### Crystals of three elements: formation energy, elastic constant C44 and elastic constant C13

Here 17 crystals of three elements appear with their formation energy, elastic constant C44 and elastic constant C13, each computed with MACE-MPA-0 using MACE.

```
crystal    structure  formation energy (eV/atom)  C44 (GPa)  C13 (GPa)
CoAgAs4         R-3m                        0.09        2.3      76.38
In2AuSn        P-6m2                       -0.05        3.5      37.32
MgHgS2           R3m                       -0.77       14.0      34.86
Al2CuAg       P4/mmm                       -0.09       16.4      82.84
MgZnSe2       P6_3mc                       -0.98       17.3      30.94
Ge2TeSe       P4/mmm                       -0.13       17.4       9.41
Mg2PCl         P-6m2                       -0.98       27.1      31.63
Sr2CaTe3       P-3m1                       -1.74       27.5      22.93
Cr3Fe3Bi2      P-6m2                        0.43       32.1      28.49
In3As2P        I-4m2                       -0.24       33.1      48.95
Pt4SiGe3          R3                       -0.37       40.7     141.85
Zr4HfO10        I4/m                       -3.49       40.8      89.96
TaAlO4      I4_1/amd                       -3.00       40.9     144.78
Co2Cu4Pt         R3m                        0.07       50.5      84.50
Ta2Co7Mo4        R3m                       -0.13       77.7     150.18
Co3AgW2         R-3m                        0.45       90.0     162.33
TaMnP2         P-3m1                       -0.68      159.2     132.99
```

The elastic constant C44 ranges from 2.3 GPa for CoAgAs4 to 159.2 GPa for TaMnP2. In most pairs of crystals, the one with the higher elastic constant C13 also has the higher elastic constant C44. CoAgAs4 breaks the pattern relative to Sr2CaTe3. Its elastic constant C13 is higher (76.38 GPa against 22.93 GPa), and still its elastic constant C44 is lower (2.3 GPa against 27.5 GPa). The tendency fails again for Al2CuAg against Cr3Fe3Bi2. With 82.84 GPa, Al2CuAg has a higher elastic constant C13 than Cr3Fe3Bi2 with 28.49 GPa, while its elastic constant C44, 16.4 GPa, is lower than the 32.1 GPa of Cr3Fe3Bi2. Of the crystals, 3 contain tantalum. Their mean elastic constant C44 is 92.6 GPa, compared with 29.5 GPa for the rest.